## Formation energy, maximum zone-centre phonon frequency without LO shift and mean nearest-neighbour distance of crystals with the rock-salt structure

The table below lists formation energy, maximum zone-centre phonon frequency without LO shift and mean nearest-neighbour distance for 20 crystals with the rock-salt structure, calculated with PET-MAD-S 1.6 in UPET.

```
crystal  formation energy (eV/atom)  max. phonon at Γ, no LO shift (cm⁻¹)  mean nearest-neighbour distance (Å)
SnSb                           0.03                                 28.13                                 3.06
InSb                          -0.05                                 97.46                                 3.04
ScSb                          -1.13                                201.97                                 2.95
NaCl                          -2.11                                173.21                                 2.80
AgCl                          -0.64                                118.08                                 2.78
YS                            -2.31                                284.43                                 2.77
ScAs                          -1.60                                222.65                                 2.74
LaN                           -1.65                                150.85                                 2.62
ScS                           -2.15                                323.98                                 2.61
TiAs                          -0.99                                266.64                                 2.59
GaP                           -0.03                                131.81                                 2.56
NbP                           -0.65                                278.78                                 2.54
HfC                           -1.12                                410.61                                 2.32
NaF                           -2.97                                268.47                                 2.30
NbC                           -0.68                                408.82                                 2.25
ScN                           -2.23                                364.22                                 2.24
TaC                           -0.73                                512.55                                 2.23
NbN                           -1.13                                373.96                                 2.21
TiC                           -1.05                                468.30                                 2.17
VC                            -0.58                                509.14                                 2.07
```

In most cases, the crystal with the higher maximum zone-centre phonon frequency without LO shift has the smaller mean nearest-neighbour distance. The tendency breaks for YS and GaP. Although the maximum zone-centre phonon frequency without LO shift of YS (284.43 cm⁻¹) is higher than that of GaP (131.81 cm⁻¹), the mean nearest-neighbour distance of YS (2.77 Å) is larger than that of GaP (2.56 Å). Another case of this kind concerns ScS and NaF. Of the two, ScS has the higher maximum zone-centre phonon frequency without LO shift, 323.98 cm⁻¹ as opposed to 268.47 cm⁻¹, whereas its mean nearest-neighbour distance is larger: 2.61 Å against 2.30 Å for NaF. Of all entries, SnSb has the largest mean nearest-neighbour distance, at 3.06 Å. VC has the smallest, at 2.07 Å.